**Results for crystals that contain nickel: density, mean nearest-neighbour distance and magnetocrystalline anisotropy energy**

The table below lists density, mean nearest-neighbour distance and magnetocrystalline anisotropy energy for 6 crystals that contain nickel, all calculated with LDA in GPAW.

```
crystal   structure  density (g/cm³)  mean nearest-neighbour distance (Å)  magnetic anisotropy, positive for an easy axis (meV/atom)
Co2NiRh        Pmm2            10.50                               2.4578                                                    -0.0404
MnNi6Sn      P4/mmm             9.78                               2.4518                                                     0.0169
CoNi         P4/mmm             9.69                               2.4021                                                     0.0766
MnNi3    Cu3Au type             9.29                               2.4439                                                     0.0000
FeNi         P4/mmm             9.20                               2.4262                                                     0.0693
MnGaNi2      I4/mmm             8.96                               2.4738                                                    -0.1715
```

In most cases a higher magnetocrystalline anisotropy energy goes along with a smaller mean nearest-neighbour distance. MnNi6Sn and MnNi3 are a case where it does not hold. MnNi6Sn has 0.0169 meV/atom for magnetocrystalline anisotropy energy and MnNi3 has 0.0000 meV/atom, yet the mean nearest-neighbour distance of MnNi6Sn is larger, at 2.4518 Å against 2.4439 Å. CoNi comes out on top for magnetocrystalline anisotropy energy with 0.0766 meV/atom, while MnGaNi2 sits at the bottom with -0.1715 meV/atom. The 3 crystals that contain manganese have a mean magnetocrystalline anisotropy energy of -0.0515 meV/atom, against 0.0352 meV/atom for the rest.